### Change in volume per atom and gap between filled and empty levels for a set of point defects in crystals that contain oxygen

The table below lists the change in volume per atom and gap between filled and empty levels of 14 point defects in crystals that contain oxygen, all calculated at the HSE06 level with the unnamed plane-wave code.

| crystal | crystal structure | defect | change in volume (%) | gap between filled and empty levels (eV) |
|---|---|---|---|---|
| SnO2 | rutile | 6.25% P | 6.158 | 1.453 |
| Al2O3 | R-3c | 4.17% Br | 7.246 | 0.000 |
| AlBiO3 | R3c | 25% Sb | 1.305 | 3.911 |
| NbGaO4 | C2/m | 25% Zn | 1.956 | 1.574 |
| SrLu2O4 | Cmcm | In-doped, cell of 28 atoms | 0.278 | 1.037 |
| CaSnO3 | R-3 | P-doped, cell of 40 atoms | 3.326 | 1.865 |
| CaWO4 | I4_1/a | Ba-doped, cell of 24 atoms | 7.362 | 5.949 |
| TaBiO4 | P-1 | Ge-doped, cell of 24 atoms | -0.456 | 1.980 |
| In2Ge2O7 | C2/m | 10% Si | -0.911 | 3.967 |
| SrO2 | Cmcm | Sc-doped, cell of 48 atoms | -3.572 | 2.518 |
| Ba2LaNbO6 | C2/m | S-doped, cell of 40 atoms | 2.896 | 4.195 |
| BaGeB2O6 | R-3 | N-doped, cell of 40 atoms | 0.634 | 3.380 |
| Sr2TiO4 | I4/mmm | W-doped, cell of 63 atoms | 0.686 | 0.599 |
| BaCu2O2 | I4_1/amd | S-doped, cell of 30 atoms | 3.897 | 2.675 |

As far as these crystals are concerned, the change in volume per atom and the gap between filled and empty levels seem to vary independently. For the other crystals the mean gap between filled and empty levels is 2.814 eV, while for the 3 that contain strontium it is 1.385 eV. Although the change in volume per atom of Al2O3 with 4.17% Br, 7.246 %, is close to that of Ba-doped CaWO4, 7.362 %, their gaps between filled and empty levels differ markedly, at 0.000 eV and 5.949 eV.